# Calculated refractive index at 193 nm, extinction coefficient at 589 nm, band gap and reflectance at 589 nm for crystals that contain indium

Entries: 6 crystals that contain indium. Columns: refractive index at 193 nm, extinction coefficient at 589 nm, band gap and reflectance at 589 nm, as calculated with TM in VASP 6.6.1. Before these runs, all structures were relaxed using r2SCAN.

```
crystal	structure	refractive index at 193 nm	extinction coefficient at 589 nm	band gap (eV)	reflectance at 589 nm (%)
In3Fe	P4_2/mnm	0.5	2.270	0.2	54.06
In6FeOs	Pmn2_1	0.7	2.141	0.3	50.82
In12FeOs3	Amm2	0.8	1.856	0.3	48.70
In3Os	P4_2/mnm	0.9	1.599	0.4	46.30
In2O3	R-3c	2.1	0.218	1.3	16.74
VInO3	R3c	2.1	0.129	0.0	17.80
```

Where the refractive index at 193 nm is higher, the extinction coefficient at 589 nm is lower in most cases. In3Fe has the highest extinction coefficient at 589 nm (2.270), VInO3 the lowest (0.129). Of the entries, 3 contain iron. Their extinction coefficient at 589 nm averages 2.089, that of the others 0.649.